Data set of crystals of two elements: shear modulus and elastic constant C44

The shear modulus and elastic constant C44 listed here for 15 crystals of two elements are calculated values. We obtained them with r2SCAN+D3(BJ) in the unnamed plane-wave code.

```json
[
  {"crystal": "NbS2", "structure": "P6_3/mmc", "shear modulus (GPa)": 24.92, "C44 (GPa)": 6.89},
  {"crystal": "TaP", "structure": "I4_1md", "shear modulus (GPa)": 137.06, "C44 (GPa)": 125.65},
  {"crystal": "SiSe2", "structure": "CdI2 type", "shear modulus (GPa)": 28.13, "C44 (GPa)": 9.82},
  {"crystal": "AlN", "structure": "wurtzite", "shear modulus (GPa)": 133.14, "C44 (GPa)": 123.88},
  {"crystal": "NiO2", "structure": "P6_3mc", "shear modulus (GPa)": 50.85, "C44 (GPa)": 11.17},
  {"crystal": "CuI2", "structure": "P4_2/nmc", "shear modulus (GPa)": 7.28, "C44 (GPa)": 9.32},
  {"crystal": "CdI2", "structure": "P4_2/nmc", "shear modulus (GPa)": 5.62, "C44 (GPa)": 6.89},
  {"crystal": "InSb", "structure": "zinc blende", "shear modulus (GPa)": 22.84, "C44 (GPa)": 30.10},
  {"crystal": "TaAs", "structure": "I4_1md", "shear modulus (GPa)": 111.94, "C44 (GPa)": 100.89},
  {"crystal": "Y2O3", "structure": "Ia-3", "shear modulus (GPa)": 66.32, "C44 (GPa)": 75.16},
  {"crystal": "SiO2", "structure": "CdI2 type", "shear modulus (GPa)": 65.57, "C44 (GPa)": 8.18},
  {"crystal": "InAs", "structure": "zinc blende", "shear modulus (GPa)": 29.05, "C44 (GPa)": 39.02},
  {"crystal": "HgI2", "structure": "P4_2/nmc", "shear modulus (GPa)": 5.40, "C44 (GPa)": 6.25},
  {"crystal": "MgI2", "structure": "P4_2/nmc", "shear modulus (GPa)": 5.74, "C44 (GPa)": 6.53},
  {"crystal": "CdS", "structure": "wurtzite", "shear modulus (GPa)": 16.24, "C44 (GPa)": 14.15}
]
```

The highest shear modulus here is that of TaP, 137.06 GPa, and the lowest is that of HgI2, 5.40 GPa. As a rule, the elastic constant C44 is higher where the shear modulus is higher. This is a tendency, not a strict law. Compare SiO2 with InSb. Although SiO2 has the higher shear modulus (65.57 GPa, against 22.84 GPa), its elastic constant C44 of 8.18 GPa is lower than the 30.10 GPa of InSb.